**Crystals that contain molybdenum and their volume per atom, maximum zone-centre phonon frequency without LO shift and Debye temperature**

This table gives volume per atom, maximum zone-centre phonon frequency without LO shift and Debye temperature for 10 crystals that contain molybdenum. The values are not measured. They were calculated with MACE-MPA-0, using MACE 0.3.16.

| crystal | structure | volume per atom (Å³) | max. phonon at Γ, no LO shift (cm⁻¹) | elastic Debye temperature (K) |
|---|---|---|---|---|
| TiMo3N4 | P-3m1 | 9.944 | 588.80 | 727 |
| W2MoN3 | Amm2 | 9.846 | 584.39 | 601 |
| Ti3MoN2 | Imm2 | 12.545 | 566.13 | 561 |
| ZrVMoN3 | I4mm | 10.770 | 592.97 | 510 |
| MnMoAsP | P3m1 | 14.207 | 350.11 | 499 |
| Hf2MoSi6 | I4/mmm | 14.909 | 341.20 | 458 |
| CoMo7 | Cmmm | 15.162 | 228.00 | 408 |
| NbCrMo | P3m1 | 15.139 | 229.58 | 361 |
| NbRu4Mo | C2/m | 15.116 | 207.66 | 314 |
| TaRhWMo | F-43m | 15.921 | 185.65 | 259 |

Of all crystals in the table, TaRhWMo has the largest volume per atom and W2MoN3 the smallest. Crystals with a larger volume per atom mostly have a lower Debye temperature. This is a tendency, not a strict rule. The tendency does not hold for CoMo7 and NbRu4Mo. For CoMo7, the volume per atom is 15.162 Å³ and the Debye temperature is 408 K. For NbRu4Mo, they are 15.116 Å³ and 314 K. So CoMo7 has the larger volume per atom but the higher Debye temperature. The mean volume per atom is 10.776 Å³ for the 4 crystals that contain nitrogen and 15.076 Å³ for the crystals that do not.